Distance to the site's neighbours, maximum gap near the Fermi level and change in volume per atom across a set of point defects in crystals that contain silicon

We have now calculated the distance to the site's neighbours, maximum gap near the Fermi level and change in volume per atom for 10 point defects in crystals that contain silicon, using LDA in CP2K, and the results are collected in the table.

| crystal | crystal structure | defect | mean distance to neighbours (Å) | max. gap near the Fermi level (eV) | change in volume (%) |
|---|---|---|---|---|---|
| Si7Ge | P2_1/m | Sb-doped, cell of 32 atoms | 2.543 | 0.234 | 1.5 |
| Si3Ge | Pmm2 | 5.56% Ga | 2.366 | 0.240 | 0.6 |
| SiPCl | Cc | Te-doped, cell of 30 atoms | 2.482 | 0.282 | -1.8 |
| SiGe | P2_1/m | 25% Ga, −1.2% biaxial strain in the (001) plane | 2.399 | 0.283 | 0.4 |
| Si11Ge | P-4m2 | 4.55% B | 2.049 | 0.314 | -3.7 |
| TiSi5C6 | P3m1 | 16.7% N | 1.909 | 0.656 | -1.3 |
| ZnSiP2 | I-42d | 25% Sn | 2.447 | 1.178 | 4.4 |
| Si3SnC4 | P3m1 | 8.33% In, −1.5% biaxial strain in the (0001) plane | 2.118 | 1.245 | 1.4 |
| SiC | P3m1 | P-doped, cell of 40 atoms | 1.822 | 1.736 | -0.5 |
| Si3GeO8 | Cmmm | 8.33% Sb | 2.029 | 2.538 | 4.4 |

On the whole, the distance to the site's neighbours goes down as the maximum gap near the Fermi level goes up, although some crystals may not fit the trend. ZnSiP2 with 25% Sn and Si3Ge with 5.56% Ga go against this. The maximum gap near the Fermi level of ZnSiP2 with 25% Sn is larger (1.178 eV versus 0.240 eV), but its distance to the site's neighbours, 2.447 Å, is larger than the 2.366 Å of Si3Ge with 5.56% Ga. The 3 crystals that contain carbon have a mean distance to the site's neighbours of 1.950 Å, compared with 2.331 Å for the rest.